The mean nearest-neighbour distance, density of states near the Fermi level, density and formation energy of crystals that contain niobium

We computed the mean nearest-neighbour distance, density of states near the Fermi level, density and formation energy of 13 crystals that contain niobium at the PBE level in VASP, and the table gathers the values.

| crystal | structure | mean nearest-neighbour distance (Å) | DOS within 0.2 eV of the Fermi level (states/eV per atom) | density (g/cm³) | formation energy (eV/atom) |
|---|---|---|---|---|---|
| Hf2NbCN2 | Imm2 | 2.237 | 0.32 | 11.64 | −1.351 |
| Zr2Nb3N5 | R-3m | 2.234 | 0.44 | 7.81 | −1.300 |
| TiNb2MoN4 | P3m1 | 2.185 | 0.39 | 7.67 | −1.024 |
| Hf2NbMoN4 | P3m1 | 2.249 | 0.48 | 11.07 | −0.996 |
| Nb3AlN4 | Pm-3m | 2.190 | 0.54 | 7.15 | −0.845 |
| Nb3VB4 | Pm | 2.107 | 0.25 | 7.08 | −0.776 |
| Hf2NbSe6 | Immm | 2.735 | 0.80 | 7.56 | −0.731 |
| Zr2HfNbSi4 | Pmmm | 2.685 | 0.50 | 6.74 | −0.477 |
| Nb3Ir | Pm-3n | 2.656 | 0.66 | 11.39 | −0.441 |
| NbW6 | C2/m | 2.748 | 0.38 | 17.33 | −0.041 |
| TaNbGe | P3m1 | 2.651 | 0.53 | 10.44 | 0.039 |
| Nb3Ni | Cu3Au type | 2.853 | 1.45 | 8.53 | 0.090 |
| HfNb | CsCl type | 2.957 | 1.98 | 11.32 | 0.131 |

The formation energy and the mean nearest-neighbour distance largely go together in this set: a higher formation energy usually comes with a larger mean nearest-neighbour distance. Compare Nb3VB4 and Hf2NbCN2. Nb3VB4 has the higher formation energy, −0.776 eV/atom against −1.351 eV/atom, yet the mean nearest-neighbour distance of Nb3VB4, at 2.107 Å, is smaller than the 2.237 Å of Hf2NbCN2. The mean nearest-neighbour distance is largest for HfNb (2.957 Å) and smallest for Nb3VB4 (2.107 Å).

Because PBE usually overestimates volumes by a small amount, the resulting densities are slightly too low.